Calculations with PBEsol in GPAW 26.7.0 were carried out for 12 crystals that contain antimony, and the resulting effective hole masses are collected in the table. The column with the mean atomic mass is derived from the formula, not from the calculated results.

```
crystal      structure  mean atomic mass (u)  hole mass (mₑ)
LiSbTe2          Fd-3m                  96.0           0.396
Al3GaSb3As          Cm                  73.9           0.131
AlGaSbAs           R3m                  73.3           0.114
Al3InSbAs3        Ima2                  67.8           0.201
Al4BSb3As2          Cm                  63.4           0.185
CsMnSb          P4/nmm                 103.2           0.789
KNa5Sb2           P3m1                  49.7           0.651
Sc2Sb2Te3S3         Cm                  81.2           0.258
InAlSb2             Cm                  96.3           0.096
Al7GaSb4As4         Cm                  65.3           0.195
Li2CuSb          F-43m                  49.8           0.136
Tl3SbS3            R3m                 118.7           0.336
```

- The largest effective hole mass in the table is found for CsMnSb (0.789 mₑ), and the smallest effective hole mass for InAlSb2 (0.096 mₑ).
- When mean atomic mass is compared with effective hole mass, no clear pattern is found for these crystals.
- The 6 crystals that contain aluminium have a mean effective hole mass of 0.154 mₑ. For the remaining crystals it is 0.428 mₑ.